# Point defects in crystals that contain iridium: maximum shift of a host atom and outward shift of the neighbours

The table below contains 8 point defects in crystals that contain iridium. For each of them it gives the maximum shift of a host atom and outward shift of the neighbours, which were calculated with PET-MAD-S 1.6 using UPET.

```
crystal	crystal structure	defect	max. shift of a host atom (Å)	mean outward shift of neighbours (Å)
Zr2Ir	I4/mcm	Zr-on-Ir antisite, cell of 24 atoms	0.12	0.09
VIr3	Cu3Au type	Ir-on-V antisite, cell of 32 atoms	0.02	0.02
Be2AlGaIr4	R-3m	Be vacancy, cell of 31 atoms	0.05	0.00
Ir4SiGe3	R3	Si-on-Ge antisite, cell of 32 atoms	0.06	-0.03
Ti3Ir	Pm-3n	Ti vacancy, cell of 31 atoms	0.41	-0.03
LaIr3	R-3m	Ir-on-La antisite (16-fold site), cell of 36 atoms	0.49	-0.05
LaIr2	cubic Laves	La vacancy, cell of 23 atoms	0.48	-0.06
Al5Cu4Ir	P4/m	Al vacancy (8-fold site), cell of 29 atoms	0.19	-0.19
```

The outward shift of the neighbours ranges from −0.19 Å for the Al vacancy in Al5Cu4Ir to 0.09 Å for the Zr-on-Ir antisite in Zr2Ir. The maximum shift of a host atom and the outward shift of the neighbours tend to run in opposite directions here: a larger maximum shift of a host atom usually comes with a smaller outward shift of the neighbours. The Zr-on-Ir antisite in Zr2Ir and the Be vacancy in Be2AlGaIr4 go against this tendency. The maximum shift of a host atom of the Zr-on-Ir antisite in Zr2Ir (0.12 Å) is larger than that of the Be vacancy in Be2AlGaIr4 (0.05 Å), yet its outward shift of the neighbours (0.09 Å) is larger than the outward shift of the neighbours of the Be vacancy in Be2AlGaIr4 (0.00 Å).